**The surface energy and ionisation energy of films with (11-20) faces that contain sulfur**

The table below lists the surface energy and ionisation energy of 14 films with (11-20) faces that contain sulfur, all calculated with PBEsol in CP2K.

```
crystal             crystal structure   film  surface energy (J/m²)  ionisation energy (eV)
YCuSO(11-20)                      R3m  7.6 Å                    1.0                    4.10
RbYS2(11-20)                     R-3m  8.2 Å                    0.7                    4.42
SnPbSeS(11-20)                    R3m  8.5 Å                    0.3                    4.44
Cd2Pb3Te2S3(11-20)                R3m  6.3 Å                    0.5                    4.52
Ge4SnTe2S3(11-20)                 R3m  8.1 Å                    0.3                    4.81
LaYS3(11-20)                     P3m1  9.0 Å                    0.7                    4.85
CrAgS2(11-20)                     R3m  6.9 Å                    0.8                    4.92
Hg3Te2S(11-20)                   P3m1  6.7 Å                    0.2                    5.04
GaCuSeS(11-20)                   P3m1  5.8 Å                    0.3                    5.19
ZnHgSeS(11-20)                   P3m1  8.1 Å                    0.2                    5.56
LiYS2(11-20)                     R-3m  3.9 Å                    0.8                    5.82
Zn5Se2S3(11-20)                   R3m  3.9 Å                    0.4                    5.91
ZnS(11-20)                        R3m  7.6 Å                    0.5                    6.16
MgZn3Se2S2(11-20)                P3m1  3.9 Å                    0.4                    6.33
```

Of the crystals listed, MgZn3Se2S2(11-20) has the highest ionisation energy (6.33 eV) and YCuSO(11-20) the lowest (4.10 eV). In this table there is no clear relation between the ionisation energy and the surface energy. The mean ionisation energy is 5.99 eV among the 4 crystals that contain zinc and 4.81 eV among those that do not.